### Results for crystals that contain aluminium: band gap, effective electron mass and effective hole mass

We calculated the band gap, effective electron mass and effective hole mass of 8 crystals that contain aluminium with RPBE+D3 in GPAW and give the results in the table. Structural relaxation was done first, with PBE, and the calculations here were run on the resulting structures. The column for mean atomic mass is taken from the formula alone.

| crystal | structure | mean atomic mass (u) | band gap (eV) | electron mass (mₑ) | hole mass (mₑ) |
|---|---|---|---|---|---|
| LaLuAl2O6 | I-42m | 46 | 3.95 | 0.74 | 1.120 |
| AlGa2P3 | P6_3mc | 43 | 1.54 | 0.34 | 0.302 |
| Al5GaN6 | P31m | 24 | 3.67 | 0.28 | 0.679 |
| AlGa3O6 | Cm | 33 | 2.53 | 0.27 | 3.429 |
| AlGa2N3 | P6_3mc | 35 | 2.45 | 0.21 | 0.571 |
| AlGaInP3 | P3m1 | 51 | 1.14 | 0.13 | 0.249 |
| AlIn5P6 | P3m1 | 66 | 0.84 | 0.07 | 0.173 |
| AlGa2As3 | P6_3mc | 65 | 0.66 | 0.05 | 0.129 |

As a tendency, the crystals with the larger effective electron masses are also those with the larger band gaps, with some exceptions. Compare AlGa2P3 and AlGa3O6: the effective electron mass is 0.34 mₑ for AlGa2P3 and 0.27 mₑ for AlGa3O6, while the band gap is 1.54 eV and 2.53 eV. So here the larger effective electron mass goes with the smaller band gap.